Computed maximum gap near the Fermi level and maximum atomic spin moment of point defects in crystals that contain fluorine

This table collects maximum gap near the Fermi level and maximum atomic spin moment for 17 point defects in crystals that contain fluorine, each calculated with PBE in VASP 6.6.1. The structures used here had earlier been relaxed with PBEsol.

| crystal | crystal structure | defect | max. gap near the Fermi level (eV) | max. spin moment of an atom (μB) |
|---|---|---|---|---|
| LiF | rock salt | F vacancy, cell of 31 atoms | 5.9 | 0.033 |
| AlF3 | ReO3 type | 25% Zn | 7.1 | 0.144 |
| LuYF6 | P2/m | F vacancy (next to 3 F, 2 Lu and 1 Y), cell of 31 atoms | 5.1 | 0.173 |
| RbMgF3 | P6_3/mmc | Rb vacancy (site 1 of 2), cell of 29 atoms | 7.1 | 0.180 |
| RbBF4 | Cmcm | F vacancy (site 2 of 2), cell of 35 atoms | 5.1 | 0.303 |
| K2Na3F5 | R-3m | H interstitial, cell of 31 atoms | 2.7 | 0.362 |
| PbBrF | P4/nmm | Te-doped, cell of 24 atoms | 1.7 | 0.367 |
| AlTlF4 | I4/mcm | O-doped, cell of 24 atoms | 3.2 | 0.396 |
| PbF2 | R-3m | 25% Bi, −3% biaxial strain in the (111) plane | 3.4 | 0.397 |
| CsBrF4 | Immm | F vacancy (site 1 of 3), cell of 23 atoms | 1.8 | 0.415 |
| Tl2SiF6 | Fm-3m | Tl vacancy, cell of 35 atoms | 4.7 | 0.444 |
| Ba2BrClF2 | P4mm | Se-doped, cell of 24 atoms | 3.6 | 0.483 |
| LaOF | P4/nmm | La interstitial, cell of 25 atoms | 3.1 | 0.510 |
| K2PtF6 | P-3m1 | H interstitial, cell of 28 atoms | 1.0 | 0.657 |
| ZrPbS2F2 | – | Zr-on-Pb antisite, sheet, cell of 24 atoms | 1.5 | 0.753 |
| CsNiF3 | P6_3/mmc | Ni vacancy, cell of 29 atoms | 1.5 | 1.919 |
| KMnF3 | cubic perovskite | Cu-doped, cell of 40 atoms | 2.0 | 4.473 |

Cu-doped KMnF3 and the F vacancy in LiF mark the two ends of the range in maximum atomic spin moment, with 4.473 μB and 0.033 μB. On the whole, maximum gap near the Fermi level runs against maximum atomic spin moment: where the maximum atomic spin moment is larger, the maximum gap near the Fermi level tends to be smaller. The Tl vacancy in Tl2SiF6 and the H interstitial in K2Na3F5 go against this: the Tl vacancy in Tl2SiF6 has the larger maximum atomic spin moment of the two (0.444 μB against 0.362 μB), yet its maximum gap near the Fermi level is larger, 4.7 eV against 2.7 eV. Split by whether they contain potassium, the crystals differ in mean maximum atomic spin moment: 1.831 μB for those 3, 0.466 μB for the others.